Crystals of two elements: minimum direct gap, density and mean nearest-neighbour distance

This table brings together 10 crystals of two elements and their minimum direct gap, density and mean nearest-neighbour distance. The numbers come from MS1 calculations run in VASP. We did not calculate the mean atomic mass. It is simply worked out from the chemical formula.

| crystal | structure | minimum direct gap (eV) | density (g/cm³) | mean nearest-neighbour distance (Å) | mean atomic mass (u) |
|---|---|---|---|---|---|
| SiC | P6_3mc | 3.82 | 3.2 | 1.89 | 20 |
| KN3 | R-3m | 4.83 | 1.6 | 1.61 | 20 |
| SiGe | P-6m2 | 0.73 | 3.9 | 2.39 | 50 |
| SiO2 | Pa-3 | 5.12 | 4.5 | 1.82 | 20 |
| SiS2 | I-42d | 4.06 | 2.2 | 2.14 | 31 |
| ZrO2 | P4_2/nmc | 4.67 | 6.0 | 2.07 | 41 |
| Al2Ru | Fddd | 1.26 | 6.2 | 2.57 | 52 |
| SiSn | P6_3mc | 0.77 | 4.5 | 2.61 | 73 |
| LiN3 | R-3m | 4.60 | 1.8 | 1.45 | 12 |
| GeO2 | rutile | 2.17 | 6.2 | 1.88 | 35 |

The mean nearest-neighbour distance ranges from 1.45 Å for LiN3 up to 2.61 Å for SiSn. On the whole, crystals with a higher mean atomic mass also have a larger mean nearest-neighbour distance, though not every pair follows this. Not every crystal fits, though. ZrO2 has a higher mean atomic mass than SiS2 (41 u against 31 u), yet a smaller mean nearest-neighbour distance (2.07 Å against 2.14 Å).